Formation energy and lattice parameter a of crystals of space group Pm-3n

The table below lists the formation energy and lattice parameter a of 9 crystals of space group Pm-3n, all calculated with PET-OMat-S in UPET.

| crystal | formation energy (eV/atom) | a (Å) |
|---|---|---|
| VGe3 | 0.181 | 5.0827 |
| Nb3Bi | 0.056 | 5.3968 |
| Nb3Co | -0.031 | 5.0914 |
| V3Ni | -0.163 | 4.6634 |
| V3Co | -0.182 | 4.6471 |
| Fe3Si | -0.277 | 4.4960 |
| Nb3Rh | -0.292 | 5.1736 |
| Ti3Sb | -0.383 | 5.2172 |
| Nb3Ir | -0.441 | 5.1760 |

If we compare the lattice parameter a with the formation energy, no clear pattern emerges from these crystals.